The table lists the calculated maximum atomic spin moment and band gap on the k-point mesh of 14 crystals that contain oxygen, obtained with r2SCAN in VASP. All structures are those obtained by prior relaxation with PBE+U. Gaps under 0.1 eV are given as zero. The mean atomic mass follows directly from the composition and is not a result of the calculations.

```
crystal      structure  max. spin moment of an atom (μB)  gap on the k-point mesh (eV)  mean atomic mass (u)
NaFeP2O7          P2_1                              4.23                           2.2                    23
Sr4Sc2Co2O9       Fmmm                              2.46                           1.6                    41
Mg2NiSi2O7     P-42_1m                              1.67                           1.4                    23
CaFeB3O7          Cmme                              4.15                           1.3                    20
Mn2FeB2O6         Pnnm                              4.57                           1.1                    26
MnFe3P4O16          Pm                              4.17                           0.9                    25
KCoSi3O8           P-1                              3.04                           0.8                    24
V3MnAg2O8         P31c                              4.41                           0.6                    39
HfCrO4          P2_1/c                              2.09                           0.3                    49
Ta2Zn2Cr2O9         C2                              3.67                           0.3                    49
V5BO9           Cmc2_1                              1.94                           0.3                    27
V2Ge4Pb3O14       P321                              1.79                           0.2                    54
BaSr2Cr2O7      I4/mmm                              2.09                           0.0                    44
MgTi2Ni2O8        Cmce                              1.03                           0.0                    28
```

Crystals with a higher mean atomic mass generally have a smaller band gap on the k-point mesh. Sr4Sc2Co2O9 departs from this: its mean atomic mass is higher than that of KCoSi3O8 (41 u against 24 u), yet its band gap on the k-point mesh is larger (1.6 eV against 0.8 eV).

A second deviation occurs between HfCrO4 and MgTi2Ni2O8, where the higher mean atomic mass belongs to HfCrO4 (49 u against 28 u) but the band gap on the k-point mesh of HfCrO4, 0.3 eV, is larger than that of MgTi2Ni2O8, 0.0 eV. For the 4 crystals that contain iron, the mean band gap on the k-point mesh is 1.4 eV, against 0.6 eV for the others.